We ran PBEsol calculations in VASP 6.6.1 for 14 point defects in crystals that contain cadmium, and the table shows the resulting defect formation energy, maximum shift of a host atom and maximum gap near the Fermi level.

| crystal | crystal structure | defect | defect formation energy (eV) | max. shift of a host atom (Å) | max. gap near the Fermi level (eV) |
|---|---|---|---|---|---|
| ZnCdTe2 | R3m | Te interstitial, −3% biaxial strain in the (0001) plane, cell of 29 atoms | 2.1 | 1.981 | 0.739 |
| Zn2Cd2SeS3 | Pm | Se interstitial, cell of 33 atoms | 1.6 | 1.110 | 0.965 |
| Cd5Te3Se2 | Cm | Cd-on-Te antisite (site 3 of 3), cell of 30 atoms | 2.8 | 0.982 | 0.373 |
| ZnCdW2O8 | P2 | O vacancy (site 4 of 4), cell of 23 atoms | 4.7 | 0.913 | 1.673 |
| Cd2WMoO8 | P2 | O vacancy (site 1 of 4), cell of 23 atoms | 4.0 | 0.815 | 1.392 |
| ZnCdO2 | P-4m2 | O vacancy, −2.4% biaxial strain in the (001) plane, cell of 31 atoms | 2.7 | 0.343 | 1.107 |
| CdO | wurtzite | O vacancy, cell of 35 atoms | 0.4 | 0.314 | 0.943 |
| Zn5CdO6 | R3 | O vacancy (site 3 of 4), cell of 23 atoms | 4.0 | 0.304 | 0.999 |
| Ga2Cd3O6 | R3m | O vacancy (site 2 of 6), cell of 32 atoms | 1.7 | 0.303 | 0.521 |
| Mg3CdF8 | Cmmm | F vacancy (next to 3 Mg), cell of 23 atoms | 6.3 | 0.293 | 4.341 |
| Cd2TeS | P-4m2 | S-on-Te antisite, cell of 32 atoms | -0.5 | 0.215 | 0.423 |
| CsCdCl3 | cubic perovskite | Cd vacancy, cell of 39 atoms | 4.6 | 0.159 | 2.391 |
| Cd2SeS | P3m1 | Se-on-S antisite, cell of 36 atoms | 0.1 | 0.100 | 0.666 |
| Mg3Cd3Se2S4 | Cm | Cd-on-Mg antisite (next to 5 S and 1 Se), cell of 36 atoms | 1.8 | 0.064 | 0.436 |

The largest maximum gap near the Fermi level in this set belongs to the F vacancy in Mg3CdF8 (4.341 eV). The smallest belongs to the Cd-on-Te antisite in Cd5Te3Se2 (0.373 eV). Crystals with a higher defect formation energy tend to have a larger maximum gap near the Fermi level as well, though not in every case. An example that goes the other way: the defect formation energy of the Cd-on-Te antisite in Cd5Te3Se2 (2.8 eV) is higher than that of the O vacancy in CdO (0.4 eV), and still the Cd-on-Te antisite in Cd5Te3Se2 has a smaller maximum gap near the Fermi level, 0.373 eV compared with 0.943 eV. These are neutral defects, and the energies assume atoms are exchanged with the pure elements.